**Elastic constant C11, elastic constant C33, elastic constant C13 and formation energy in crystals of space group P-6m2 that contain niobium**

For 7 crystals of space group P-6m2 that contain niobium, the elastic constant C11, elastic constant C33, elastic constant C13 and formation energy given below were calculated with PET-OMAD-S, using UPET 0.3.1.

| crystal | C11 (GPa) | C33 (GPa) | C13 (GPa) | formation energy (eV/atom) |
|---|---|---|---|---|
| Zr2Ti3Nb | 168.7 | 163 | 68 | 0.10 |
| NbRuCN | 363.3 | 402 | 168 | -0.14 |
| HfNbC2 | 407.0 | 594 | 118 | -0.22 |
| TaNb4C5 | 428.3 | 607 | 158 | -0.25 |
| Ta2NbP3 | 258.0 | 388 | 159 | -1.04 |
| TaNb3N4 | 527.6 | 696 | 156 | -1.36 |
| ZrHfNb2N4 | 456.6 | 456 | 165 | -1.63 |

The formation energy is highest for Zr2Ti3Nb, at 0.10 eV/atom, and lowest for ZrHfNb2N4, at -1.63 eV/atom. The table shows a tendency for the formation energy and the elastic constant C11 to vary in opposite directions. HfNbC2 departs from this tendency: its formation energy is higher than that of Ta2NbP3 (-0.22 eV/atom against -1.04 eV/atom), yet its elastic constant C11 is higher (407.0 GPa against 258.0 GPa). The mean formation energy is -0.20 eV/atom for the 3 crystals that contain carbon and -0.98 eV/atom for the rest.